The table covers 7 films with (10-10) faces that contain carbon. Its columns give the work function and surface energy, as calculated with r2SCAN in GPAW.

| crystal | crystal structure | film | work function (eV) | surface energy (J/m²) |
|---|---|---|---|---|
| LiC6(10-10) | P6/mmm | 11.2 Å | 5.66 | 4.040 |
| CdCN2(10-10) | R-3m | 4.1 Å | 5.37 | 1.035 |
| Ta2NbC3(10-10) | P-3m1 | 5.4 Å | 4.23 | 3.303 |
| HfTi2CN2(10-10) | P-3m1 | 10.7 Å | 4.09 | 2.998 |
| TiMoC2(10-10) | R-3m | 3.5 Å | 3.78 | 2.776 |
| Hf2TiC3(10-10) | P-3m1 | 5.5 Å | 3.76 | 4.005 |
| Zr2TaC3(10-10) | P-3m1 | 8.4 Å | 3.58 | 3.470 |

These crystals show no clear trend in the surface energy with the work function.